# Crystals with the cubic perovskite structure: minimum direct gaps

For 8 crystals with the cubic perovskite structure, the minimum direct gaps were computed with PBE, using FLEUR. The results are given in the table. We took the structures as relaxed with PBEsol and did not relax them again. Unlike the other columns, the mean atomic mass follows from the chemical formula and needs no calculation.

```
crystal  minimum direct gap (eV)  mean atomic mass (u)
BaLiH3                      2.70                    29
AlBiO3                      2.00                    57
KMgF3                       7.58                    24
NaPbI3                      1.20                   122
CsCaBr3                     4.82                    83
TlPbI3                      1.14                   158
MgSnO3                      2.09                    38
HfGeO3                      1.86                    60
```

Crystals with a larger minimum direct gap mostly have a lower mean atomic mass, though this is a tendency and not a strict rule. Compare CsCaBr3 with AlBiO3. Although CsCaBr3 has the larger minimum direct gap (4.82 eV versus 2.00 eV), its mean atomic mass of 83 u is higher than the 57 u of AlBiO3. KMgF3 has the largest minimum direct gap in the table (7.58 eV), and TlPbI3 the smallest (1.14 eV).